## Calculated Debye temperature and Poisson's ratio of crystals of space group Cmmm

The table lists the Debye temperature and Poisson's ratio of 13 crystals of space group Cmmm, calculated with SevenNet-0 in SevenNet. The mean atomic mass in the table is not a result of the calculations but follows directly from the chemical formula.

| crystal | elastic Debye temperature (K) | Poisson's ratio | mean atomic mass (u) |
|---|---|---|---|
| SiGeO4 | 873 | 0.24 | 27.45 |
| TiGeO4 | 705 | 0.26 | 30.75 |
| MoSiO4 | 611 | 0.34 | 31.34 |
| HfGeO4 | 548 | 0.28 | 52.52 |
| MgTa2O6 | 477 | 0.29 | 53.58 |
| BaSrPb2O6 | 337 | 0.29 | 73.53 |
| Na2YS2F | 336 | 0.32 | 36.33 |
| Fe3Ni2Pt | 320 | 0.35 | 80.00 |
| Fe7CoPt8 | 277 | 0.36 | 125.66 |
| MnCu3 | 277 | 0.32 | 61.39 |
| YbPd3Pt2 | 241 | 0.35 | 147.08 |
| Bi4TeSeO4 | 220 | 0.32 | 110.65 |
| Ba2Br2O | 171 | 0.32 | 90.09 |

The highest Poisson's ratio in the table belongs to Fe7CoPt8 (0.36), the lowest to SiGeO4 (0.24). There is a tendency for a higher mean atomic mass to go with a higher Poisson's ratio. The trend does not hold everywhere. Compared with MoSiO4, BaSrPb2O6 has a higher mean atomic mass (73.53 u against 31.34 u), but its Poisson's ratio is lower (0.29 against 0.34). Taking the 3 crystals that contain germanium as a group, their mean Poisson's ratio is 0.26. The remaining crystals average 0.33.